Maximum atomic spin moment and maximum gap near the Fermi level of point defects in crystals that contain magnesium

In this example, 14 point defects in crystals that contain magnesium are compared. Their maximum atomic spin moment and maximum gap near the Fermi level were calculated with HSE06, using the unnamed code.

| crystal | crystal structure | defect | max. spin moment of an atom (μB) | max. gap near the Fermi level (eV) |
|---|---|---|---|---|
| MgWO4 | P2/c | 12.5% Cu | 0.8 | 3.42 |
| Mg2AlAgS4 | I-42m | Fe-doped, cell of 64 atoms | 3.6 | 3.28 |
| MgMoO4 | C2/m | V-doped, cell of 24 atoms | 0.5 | 3.24 |
| Mg2SiO4 | P-3m1 | Bi-doped, cell of 42 atoms | 0.3 | 2.93 |
| Mg2PN3 | Cmc2_1 | Se-doped, cell of 36 atoms | 0.1 | 2.89 |
| MgO2 | Pa-3 | Bi-doped, cell of 48 atoms | 0.5 | 2.82 |
| MgPSe3 | – | 7.14% Si, sheet | 0.1 | 2.82 |
| Mg2AsN3 | Cmc2_1 | S-doped, cell of 48 atoms | 0.2 | 2.73 |
| MgSiN2 | Pna2_1 | 6.25% Sb | 0.2 | 1.52 |
| Mg2ZnSe2S | Cmc2_1 | Sb-doped, cell of 48 atoms | 0.3 | 1.49 |
| MgSe | wurtzite | Sb-doped, cell of 48 atoms | 0.4 | 1.35 |
| Mg2C | antifluorite | Co-doped, cell of 48 atoms | 2.5 | 1.22 |
| Mg2CdSe3 | Cc | 5.56% As | 0.4 | 1.16 |
| MgHgS2 | Cm | Au-doped, cell of 32 atoms | 0.3 | 0.89 |

Of all crystals in the table, MgWO4 with 12.5% Cu has the largest maximum gap near the Fermi level, 3.42 eV, while Au-doped MgHgS2 has the smallest maximum gap near the Fermi level, 0.89 eV. The maximum atomic spin moment does not follow the maximum gap near the Fermi level in any clear way for the crystals listed here. The maximum gap near the Fermi level of Fe-doped Mg2AlAgS4 (3.28 eV) is close to that of V-doped MgMoO4 (3.24 eV). Their maximum atomic spin moment, however, differs clearly, with 3.6 μB for Fe-doped Mg2AlAgS4 against 0.5 μB for V-doped MgMoO4.